The table lists work function and maximum atomic spin moment for 9 films that contain molybdenum. I calculated every value with PBEsol, running the unnamed code.

```
crystal          crystal structure                     film  work function (eV)  max. spin moment of an atom (μB)
MnPt6Mo(111)                     –   9 Å, Mo at the surface                 5.5                             3.838
GaMo4S8(001)                 F-43m                    9.7 Å                 5.0                             0.086
Ta5CoMo4(110)               P4/mmm                    6.8 Å                 4.8                             0.938
Fe2MoB4(001)                  Immm                    6.2 Å                 4.7                             1.450
NiMoO4(110)                   Cmcm                    9.4 Å                 4.5                             1.579
CoRu3Mo3(11-20)                R3m                    5.4 Å                 4.4                             0.959
FeMoSi2(001)                  P2_1                   14.0 Å                 3.9                             1.335
Zr2MoN3(10-10)                   –   8 Å, Mo at the surface                 3.9                             0.298
RaMo2(110)                       –  11 Å, Mo at the surface                 3.7                             4.099
```

Of all the crystals here, MnPt6Mo(111) has the largest work function (5.5 eV) and RaMo2(110) the smallest (3.7 eV). As far as this table goes, knowing the maximum atomic spin moment tells you little about the work function.